The c-axis Drude plasma energy and mean nearest-neighbour distance tabulated here were calculated for 12 crystals of space group P4/mmm that contain tungsten. The calculations used r2SCAN and were run in the unnamed plane-wave code.

| crystal | c-axis Drude plasma energy (eV) | mean nearest-neighbour distance (Å) |
|---|---|---|
| Ru2WMo | 7.7 | 2.734 |
| Ta3W | 7.4 | 2.811 |
| RhW | 6.8 | 2.736 |
| TaW | 5.7 | 2.783 |
| TaRhW2 | 5.4 | 2.673 |
| Ta2CuW | 5.3 | 2.743 |
| NiW | 5.2 | 2.639 |
| Ti3W | 4.2 | 2.748 |
| Ti3Cu2W | 3.7 | 2.668 |
| Cu2PtW | 3.5 | 2.647 |
| VWSi4 | 2.7 | 2.540 |
| VWGe4 | 2.3 | 2.650 |

- The c-axis Drude plasma energy ranges from 2.3 eV for VWGe4 up to 7.7 eV for Ru2WMo.
- On balance, a higher c-axis Drude plasma energy goes with a larger mean nearest-neighbour distance in this set.
- One departure from the trend involves Ru2WMo and TaW. The c-axis Drude plasma energy is 7.7 eV for Ru2WMo and 5.7 eV for TaW, whereas the mean nearest-neighbour distance is 2.734 Å and 2.783 Å respectively, so the mean nearest-neighbour distance of Ru2WMo is smaller despite its higher c-axis Drude plasma energy.